### Calculated density, transverse speed of sound and Poisson's ratio: crystals that contain lead

Each row holds one of 11 crystals that contain lead. The columns give density, transverse speed of sound and Poisson's ratio. The values come from calculations with PBEsol in VASP.

| crystal | density (g/cm³) | transverse speed of sound (km/s) | Poisson's ratio |
|---|---|---|---|
| AgPb3 (Cu3Au type) | 11.41 | 1.0 | 0.4028 |
| ThPb3 (Cu3Au type) | 12.52 | 1.4 | 0.3450 |
| HgPb3Te4 (Pm-3m) | 8.66 | 1.6 | 0.3018 |
| La3PbTe4 (Pm-3m) | 7.10 | 1.8 | 0.3266 |
| Cs2CdPbH6 (Fm-3m) | 5.78 | 1.9 | 0.2346 |
| SrW2PbO8 (I-4) | 7.46 | 2.0 | 0.3279 |
| Sn4PbSe5 (I4/mmm) | 6.69 | 2.2 | 0.2663 |
| ZnWPb2O6 (Fm-3m) | 9.93 | 2.2 | 0.3549 |
| TiPbSeO2 (P4mm) | 6.98 | 2.3 | 0.3397 |
| Mg4GePb (P4/mmm) | 4.37 | 2.7 | 0.2177 |
| Sc3PbS4 (Pm-3m) | 5.04 | 3.1 | 0.2742 |

At 12.52 g/cm³, ThPb3 has the highest density in the table. At the other end stands Mg4GePb, with 4.37 g/cm³. In most pairs of crystals, the one with the higher density also has the higher Poisson's ratio. One exception is HgPb3Te4. Its density of 8.66 g/cm³ exceeds the 6.98 g/cm³ of TiPbSeO2. Its Poisson's ratio, 0.3018, is nevertheless lower than the 0.3397 of TiPbSeO2.